This table gives 8 crystals that contain oxygen with their band gaps, calculated in GPAW with local orbitals with LDA. Geometries come from an earlier relaxation with r2SCAN. The mean atomic mass is fixed by the formula and is not a result of the runs.

| crystal | structure | band gap (eV) | mean atomic mass (u) |
|---|---|---|---|
| LiO | zinc blende | 0.00 | 11.5 |
| SrBi2O6 | P-31m | 1.12 | 66.8 |
| GaInO3 | P6_3/mmc | 1.43 | 46.5 |
| Ta2O5 | Cmmm | 1.86 | 63.1 |
| Ta2O5 | Pbam | 2.72 | 63.1 |
| SnSiO4 | Cc | 3.03 | 35.1 |
| ZrGeO4 | I4_1/a | 3.75 | 38.0 |
| ZrSiO4 | F-43m | 4.88 | 30.6 |

ZrSiO4 has the largest band gap at 4.88 eV. LiO has the smallest band gap at 0.00 eV. Sorting by mean atomic mass gives no clear trend in band gap. LDA usually gives band gaps smaller than measured.